Calculated formation energy and shear modulus of crystals that contain cadmium

Below we give the formation energy and shear modulus for 10 crystals that contain cadmium, as calculated with PBE+D3(BJ) in SIESTA 5.4.2.

| crystal | structure | formation energy (eV/atom) | shear modulus (GPa) |
|---|---|---|---|
| Cs2CdF4 | I4/mmm | −2.7632 | 14.2 |
| ZnCdHgSe3 | P3m1 | −0.4288 | 13.8 |
| MgCdCl4 | C2/m | −1.6997 | 12.1 |
| Cd2TeSe | R3m | −0.3424 | 11.6 |
| MgZnCd2Te4 | I-4 | −0.3983 | 11.6 |
| MgZnCdHgTe4 | I-4 | −0.3581 | 10.5 |
| Cd2TeSe | P3m1 | −0.3408 | 10.4 |
| Cs2CdCl2F2 | I4/mmm | −2.2702 | 9.2 |
| Cs2CdCl4 | I4/mmm | −1.9691 | 8.2 |
| Na2Cd3Te4 | P-43m | −0.4375 | 2.2 |

The shear modulus and the formation energy show no clear relation in this table. The table spans shear modulus values between 2.2 GPa, for Na2Cd3Te4, and 14.2 GPa, for Cs2CdF4.